The following table holds calculated density, minimum direct gap and effective electron mass for 12 crystals that contain nitrogen. VASP 6.6.1 was used with PBE for all of them.

<table>
<tr><th>crystal</th><th>density (g/cm³)</th><th>minimum direct gap (eV)</th><th>electron mass (mₑ)</th></tr>
<tr><td>Al8P7N (R3m)</td><td>2.37</td><td>0.8</td><td>0.320</td></tr>
<tr><td>Ca6GaN5 (P6_3/mcm)</td><td>2.97</td><td>0.9</td><td>0.340</td></tr>
<tr><td>Al5AsN4 (I-4)</td><td>3.53</td><td>1.9</td><td>0.344</td></tr>
<tr><td>V3B3N8 (Pm)</td><td>3.58</td><td>0.8</td><td>1.023</td></tr>
<tr><td>Li7Ag2N3 (R-3m)</td><td>3.59</td><td>1.2</td><td>0.236</td></tr>
<tr><td>Ca3Ga2N4 (C2/c)</td><td>4.15</td><td>1.9</td><td>0.239</td></tr>
<tr><td>YSc3Al4N8 (R-3m)</td><td>4.42</td><td>0.7</td><td>0.363</td></tr>
<tr><td>ZrGe2N4 (R3m)</td><td>5.93</td><td>0.8</td><td>0.124</td></tr>
<tr><td>Zr5SnN8 (F-43m)</td><td>5.93</td><td>0.9</td><td>0.504</td></tr>
<tr><td>La3Ti2N3O4 (I-4m2)</td><td>6.35</td><td>1.0</td><td>0.472</td></tr>
<tr><td>Lu2Si3N4O3 (P-42_1m)</td><td>6.43</td><td>3.3</td><td>0.475</td></tr>
<tr><td>Sc2GaIn3N6 (Cm)</td><td>6.73</td><td>0.8</td><td>0.112</td></tr>
</table>

Sc2GaIn3N6 has the highest density, with 6.73 g/cm³. Al8P7N has the lowest, with 2.37 g/cm³. The minimum direct gap does not tell us much about the density here.